# Formation energy, lattice parameter a and band gap of crystals of space group P-62m that contain sulfur

Calculations with r2SCAN in the unnamed code give the formation energy, lattice parameter a and band gap of the 8 crystals of space group P-62m that contain sulfur listed in the table below.

| crystal | formation energy (eV/atom) | a (Å) | band gap (eV) |
|---|---|---|---|
| Ca6SeS5 | -2.36 | 6.9079 | 2.95 |
| NaS | -1.02 | 7.5858 | 1.19 |
| Zn6SeS5 | -0.63 | 6.2780 | 0.67 |
| Mg6Se5S | -1.48 | 6.6063 | 3.24 |
| Ba2H3S6N | -0.76 | 8.2504 | 0.75 |
| Cd6SeS5 | -0.68 | 6.7052 | 1.11 |
| Lu3Sc5S | -0.44 | 8.3537 | 0.00 |
| Mg6SeS5 | -1.62 | 6.3747 | 3.87 |

The band gap spans a range from 0.00 eV for Lu3Sc5S up to 3.87 eV for Mg6SeS5. As a broad tendency, the crystals with the larger band gap are those with the lower formation energy, but the tendency admits exceptions. One departure from the rule is found in Mg6Se5S, whose band gap of 3.24 eV is larger than the 2.95 eV of Ca6SeS5, while its formation energy of -1.48 eV/atom is higher than the -2.36 eV/atom of Ca6SeS5. Taking the 5 crystals that contain selenium on their own, we find a mean band gap of 2.37 eV. For the remaining crystals the mean is 0.65 eV.